**Calculated transverse speed of sound, mean nearest-neighbour distance and formation energy of crystals of three elements**

The table below holds 9 crystals of three elements. Its columns give the transverse speed of sound, mean nearest-neighbour distance and formation energy. The values come from calculations with PET-OMat-S in UPET.

```
crystal    structure  transverse speed of sound (km/s)  mean nearest-neighbour distance (Å)  formation energy (eV/atom)
In2CuSn       P4/mmm                               1.1                                2.977                       0.084
Nb2Pd3S8        Pbam                               1.9                                2.372                      -0.704
Co3Ni3Pd4         Cm                               2.4                                2.514                       0.045
HfCoNi          Imma                               2.5                                2.562                      -0.421
HfNiN2      I4_1/amd                               2.5                                2.165                      -0.778
GaFe4S8        F-43m                               2.9                                2.238                      -0.431
Hf2Ti2N3         R3m                               3.1                                2.174                      -1.481
AlIn3N4           Pm                               3.3                                2.039                      -0.286
NbCr4C5         R-3m                               4.6                                2.064                       0.044
```

A higher transverse speed of sound usually means a smaller mean nearest-neighbour distance in this table. The link is a tendency, not an exact one. One exception is HfCoNi against Nb2Pd3S8. HfCoNi has the higher transverse speed of sound (2.5 km/s against 1.9 km/s). Yet its mean nearest-neighbour distance is larger: 2.562 Å against 2.372 Å. The transverse speed of sound is highest for NbCr4C5 (4.6 km/s). It is lowest for In2CuSn (1.1 km/s).